# Density, volume per atom and band gap across crystals of two elements

The table below lists density, volume per atom and band gap for 13 crystals of two elements. These are calculated values, obtained with rev-vdW-DF2 using Quantum ESPRESSO 7.5.

```
crystal               density (g/cm³)  volume per atom (Å³)  band gap (eV)
H2S (P4_2nm)                    1.305                  14.5           4.31
BeS (NiAs type)                 2.764                  12.3           1.52
GeS (zinc blende)               3.131                  27.8           0.00
GeBr4 (P2_1/c)                  3.800                  34.3           2.64
BeSe (wurtzite)                 4.240                  17.2           3.26
SnSe (zinc blende)              4.319                  38.0           0.00
ZrSe2 (CdI2 type)               5.457                  25.3           0.21
PbSe (P6_3/mmc)                 6.619                  35.9           1.13
PdSe2 (Pa-3)                    7.251                  20.2           0.00
Bi2Se3 (R-3m)                   7.501                  29.0           0.19
Al2Au (antifluorite)            7.529                  18.4           0.00
ZrZn2 (cubic Laves)             7.534                  16.3           0.00
PdTe2 (Pa-3)                    8.092                  24.7           0.00
```

If you compare densities and band gaps, the crystals with the higher densities mostly have the smaller band gaps. PbSe goes against this. Its density is higher than that of GeS (6.619 g/cm³ against 3.131 g/cm³), yet its band gap is larger (1.13 eV against 0.00 eV).

If you take only the 3 crystals that contain sulfur, their mean density is 2.400 g/cm³. For the others it is 6.234 g/cm³. The highest density in the table belongs to PdTe2 (8.092 g/cm³), and the lowest to H2S (1.305 g/cm³).